**Crystals that contain yttrium: volume per atom and band gap**

Each of the 13 crystals that contain yttrium in the table was calculated with PBEsol using VASP 6.6.1, and the columns give their volume per atom and band gap.

```
crystal,structure,volume per atom (Å³),band gap (eV)
YSc2GaN4,R3m,11.49,0.423
Y2ScAlN4,C2/m,12.07,0.195
YAlO3,Cm,12.40,3.444
La3Y3Ta2O14,Pm,13.75,3.487
La5YTa2O14,C2/m,14.38,3.269
Y2Ti2S2O5,I4/mmm,14.55,0.673
RbY2AgF8,P2/m,15.53,2.912
YPt3B,R-3m,15.75,0.000
YAl3NiPd,P6_3/mmc,16.41,0.000
YTaGa2As2,F222,17.80,0.000
YTaW3Mo,R3m,18.09,0.000
YAgGe,P-62m,19.93,0.000
KYHf2Te6,Amm2,34.99,0.000
```

If the crystals are compared in pairs, the one with the larger volume per atom mostly has the smaller band gap. La3Y3Ta2O14 and YSc2GaN4 go against this trend. La3Y3Ta2O14 has the larger volume per atom of the two (13.75 Å³ against 11.49 Å³), yet its band gap, 3.487 eV, is larger than that of YSc2GaN4, 0.423 eV. Another case of this kind is La5YTa2O14 compared with Y2ScAlN4. Although the volume per atom of La5YTa2O14 (14.38 Å³) is larger than that of Y2ScAlN4 (12.07 Å³), the band gap of La5YTa2O14 (3.269 eV) is larger than that of Y2ScAlN4 (0.195 eV). RbY2AgF8 and YPt3B have nearly the same volume per atom (15.53 Å³ and 15.75 Å³), but clearly different values of band gap, 2.912 eV and 0.000 eV. Of the crystals listed, KYHf2Te6 has the largest volume per atom, 34.99 Å³, and YSc2GaN4 the smallest, 11.49 Å³.